Sheets that contain chlorine: electron affinity and band gap

Calculations with rev-vdW-DF2 in Quantum ESPRESSO 7.5 provide the electron affinity and band gap of 10 sheets that contain chlorine, which are given in the table below.

| crystal | form | electron affinity (eV) | band gap (eV) |
|---|---|---|---|
| WCl2O2 | 2 layers | 6.08 | 2.03 |
| CoIrCl6 | 2 layers | 5.48 | 0.96 |
| GeSnPCl | 2 layers | 4.76 | 1.01 |
| CdCl2 | single layer | 4.34 | 3.79 |
| CdSnCl4 | 2 layers | 4.06 | 2.91 |
| CdSiCl6 | single layer | 3.99 | 3.71 |
| ZnCl2 | single layer | 3.56 | 4.40 |
| PbHClO | 2 layers | 3.19 | 2.92 |
| AgPb4ClO4 | single layer | 2.97 | 2.70 |
| CaCl2 | 2 layers | 2.71 | 5.45 |

The band gap ranges from 0.96 eV for CoIrCl6 to 5.45 eV for CaCl2. On the whole, the crystals with the larger band gap are those with the smaller electron affinity. Compare CdCl2 with AgPb4ClO4. The band gap is larger for CdCl2 (3.79 eV, against 2.70 eV), while the electron affinity of CdCl2 is larger (4.34 eV, against 2.97 eV).